The table below lists the bulk modulus, density and shear modulus of 18 crystals that contain gold, calculated with PET-OMAD-S in UPET.

\begin{tabular}{lrrr}
\hline
crystal & bulk modulus (GPa) & density (g/cm³) & shear modulus (GPa) \\
\hline
Al2InAuP4 (Pmm2) & 81.2 & 4.7 & 15.3 \\
Cs2InAuI6 (P4/mmm) & 23.9 & 5.6 & 11.3 \\
Mg5Zn5AgAu (Pm) & 55.9 & 5.9 & 23.4 \\
InAu2Sb3 (P3m1) & 56.5 & 8.0 & 5.6 \\
InAuO2 (P6\_3/mmc) & 132.2 & 9.7 & 38.9 \\
CsAu4Se3 (P4/mmm) & 41.7 & 10.1 & 10.2 \\
In3AgAu2 (R3m) & 73.5 & 10.4 & 8.1 \\
In3Au2Bi (R3m) & 65.4 & 10.6 & 11.4 \\
Lu3ScAu4Sn4 (P-43m) & 90.0 & 10.9 & 40.2 \\
InCu2Au (P-3m1) & 113.5 & 11.6 & 24.1 \\
Zn2AgAu (Heusler) & 119.0 & 11.9 & 25.8 \\
TiAlAu2 (Heusler) & 143.0 & 12.0 & 27.9 \\
Zn3Cu5Au4 (P321) & 150.4 & 12.9 & 31.3 \\
ZrInAu2 (Heusler) & 128.7 & 13.2 & 25.0 \\
AuIrGe2 (Pmn2\_1) & 149.2 & 13.5 & 47.4 \\
Cu4Au3 (Imm2) & 154.9 & 14.5 & 36.0 \\
CuAu3 (Cu3Au type) & 156.4 & 17.4 & 34.6 \\
HfAu2 (I4/mmm) & 164.3 & 17.7 & 36.2 \\
\hline
\end{tabular}

There is a tendency for the density to increase along with the bulk modulus: crystals with a higher bulk modulus mostly have a higher density. Not all crystals follow this pattern. The bulk modulus is higher for Al2InAuP4 (81.2 GPa) than for CsAu4Se3 (41.7 GPa), whereas the density of Al2InAuP4 (4.7 g/cm³) is lower than that of CsAu4Se3 (10.1 g/cm³). InAuO2 and Lu3ScAu4Sn4 likewise do not follow the tendency. With 132.2 GPa, the bulk modulus of InAuO2 is higher than the 90.0 GPa of Lu3ScAu4Sn4, but its density (9.7 g/cm³) is lower than that of Lu3ScAu4Sn4 (10.9 g/cm³). For the 4 crystals that contain copper, the mean density amounts to 14.1 g/cm³. The remaining crystals average 10.3 g/cm³. Among the crystals considered, HfAu2 has the highest density (17.7 g/cm³) and Al2InAuP4 the lowest (4.7 g/cm³).